Table of transverse speed of sound, isotopically pure lattice thermal conductivity at 300 K and longitudinal speed of sound for crystals of three elements

For 8 crystals of three elements I calculated the transverse speed of sound, isotopically pure lattice thermal conductivity at 300 K and longitudinal speed of sound with PET-OMat-S, using UPET. The results are in the table below.

\begin{tabular}{lrrrr}
\hline
crystal & structure & transverse speed of sound (km/s) & lattice thermal conductivity at 300 K, single isotopes (W/(m K)) & longitudinal speed of sound (km/s) \\
\hline
CuInS2 & I-42d & 2.3 & 7.2 & 4.586 \\
MgSnO3 & R-3 & 3.7 & 10.2 & 6.614 \\
Al2InSb3 & P3m1 & 2.2 & 12.1 & 4.042 \\
ZrCoAs & half-Heusler & 3.3 & 19.4 & 5.698 \\
Ga3SbP2 & I-4m2 & 2.9 & 20.0 & 4.935 \\
Al2GaN3 & I4/mmm & 5.7 & 20.7 & 9.612 \\
ZnGeN2 & I-42d & 4.0 & 50.7 & 6.957 \\
GaAl3N4 & P-43m & 5.5 & 109.2 & 9.376 \\
\hline
\end{tabular}

The highest isotopically pure lattice thermal conductivity at 300 K in the table belongs to GaAl3N4 (109.2 W/(m K)), the lowest to CuInS2 (7.2 W/(m K)). Crystals with a higher transverse speed of sound mostly have a higher isotopically pure lattice thermal conductivity at 300 K as well, though not in every case. One exception is MgSnO3: its transverse speed of sound is higher than that of Ga3SbP2 (3.7 km/s against 2.9 km/s), yet its isotopically pure lattice thermal conductivity at 300 K is lower (10.2 W/(m K) against 20.0 W/(m K)).